### Fermi velocity, lattice parameter c and volume per atom of crystals with the hcp structure

The table lists the Fermi velocity, lattice parameter c and volume per atom of 7 crystals with the hcp structure. All values were calculated with MS2 in GPAW.

<table>
<tr><th>crystal</th><th>mean Fermi velocity (×10⁵ m/s)</th><th>c (Å)</th><th>volume per atom (Å³)</th></tr>
<tr><td>Fe</td><td>3.7</td><td>3.85</td><td>9.906</td></tr>
<tr><td>Cu</td><td>10.0</td><td>4.13</td><td>11.344</td></tr>
<tr><td>Pt</td><td>4.2</td><td>4.70</td><td>15.026</td></tr>
<tr><td>Mo</td><td>5.5</td><td>4.88</td><td>15.783</td></tr>
<tr><td>Hf</td><td>3.9</td><td>4.99</td><td>21.667</td></tr>
<tr><td>Nb</td><td>4.8</td><td>5.19</td><td>18.281</td></tr>
<tr><td>Cd</td><td>14.5</td><td>5.60</td><td>20.913</td></tr>
</table>

The volume per atom and the lattice parameter c tend to rise together. Hf and Nb go against this tendency. The volume per atom of Hf is larger (21.667 Å³ against 18.281 Å³), yet its lattice parameter c is smaller (4.99 Å against 5.19 Å). At 21.667 Å³, the volume per atom of Hf is the largest in the set. The volume per atom of Fe is the smallest, at 9.906 Å³.